**Calculated values: lattice parameter a and density of crystals of space group P4_2/nmc**

Below are 7 crystals of space group P4_2/nmc with their lattice parameter a and density. The values come from calculations with SevenNet-0+D3(BJ), run in SevenNet.

| crystal | a (Å) | density (g/cm³) |
|---|---|---|
| ZrSe2 | 4.6083 | 6.0 |
| CdCl2 | 4.4508 | 4.1 |
| ZnI2 | 4.1310 | 5.0 |
| ZnCl2 | 3.6703 | 3.1 |
| ZrO2 | 3.6240 | 5.9 |
| HfO2 | 3.5752 | 10.6 |
| TiO2 | 3.3730 | 4.5 |

The lattice parameter a ranges from 3.3730 Å for TiO2 to 4.6083 Å for ZrSe2. Knowing the lattice parameter a of a crystal here says little about its density. ZrO2 and HfO2 have nearly the same lattice parameter a, 3.6240 Å and 3.5752 Å. Their density differs clearly, 5.9 g/cm³ against 10.6 g/cm³. Of these crystals, 3 contain oxygen. Their mean lattice parameter a is 3.5241 Å, against 4.2151 Å for the others. The series TiO2 3.3730 Å, ZrO2 3.6240 Å, HfO2 3.5752 Å changes one element down a group. The lattice parameter a neither rises nor falls all the way.